# Surface energy and electron affinity of films that contain copper, calculated values

For 7 films that contain copper, the surface energy and electron affinity were computed with PBE in the unnamed plane-wave code. The table shows them.

```
crystal         crystal structure    film  surface energy (J/m²)  electron affinity (eV)
Cu2P2O7(110)                 C2/m  10.4 Å                   0.31                    6.56
Cu2GeS3(010)                   Cc  17.0 Å                   0.38                    4.72
Cu2GeSe3(010)                  Cc  17.9 Å                   0.33                    4.71
SrCu2O3(100)                 Pmmn   4.0 Å                   0.81                    4.45
In3Cu5O4(100)                  P2   4.5 Å                   0.40                    3.80
NaCuO2(010)                  C2/m   8.3 Å                   1.60                    3.61
LaInCu2O4(010)               C2/m   5.5 Å                   0.65                    2.96
```

On the whole, the electron affinity is smaller where the surface energy is higher. An exception is Cu2GeS3(010): its surface energy is higher than that of Cu2GeSe3(010) (0.38 J/m² against 0.33 J/m²), yet its electron affinity is larger (4.72 eV against 4.71 eV). The electron affinity ranges from 2.96 eV for LaInCu2O4(010) to 6.56 eV for Cu2P2O7(110).